### Screening point defects in crystals that contain beryllium by maximum gap near the Fermi level and change in volume per atom

This screening covered 7 point defects in crystals that contain beryllium. Their maximum gap near the Fermi level and change in volume per atom were computed with PBEsol in VASP and are collected in the table.

```
crystal    crystal structure                                                              defect  max. gap near the Fermi level (eV)  change in volume (%)
LiBeAs                P4/nmm                                          Sn-doped, cell of 24 atoms                               0.401                 2.348
BeCd3SeS3                R3m                                          As-doped, cell of 32 atoms                               1.047                -0.086
Be4Te3Se               P-43m                                          Bi-doped, cell of 32 atoms                               1.231                 0.252
La3BePS4               P-43m                                          Al-doped, cell of 36 atoms                               1.522                 1.415
ZnBeO2                 I-42d                                          Bi-doped, cell of 32 atoms                               1.699                 5.112
ZnBe3O4                I-42m  B-doped, +0.5% biaxial strain in the (001) plane, cell of 40 atoms                               4.223                -0.071
BeO                 P4_2/mnm                                                             12.5% N                               5.145                 1.642
```

Knowing the maximum gap near the Fermi level of a crystal in this set tells us little about its change in volume per atom.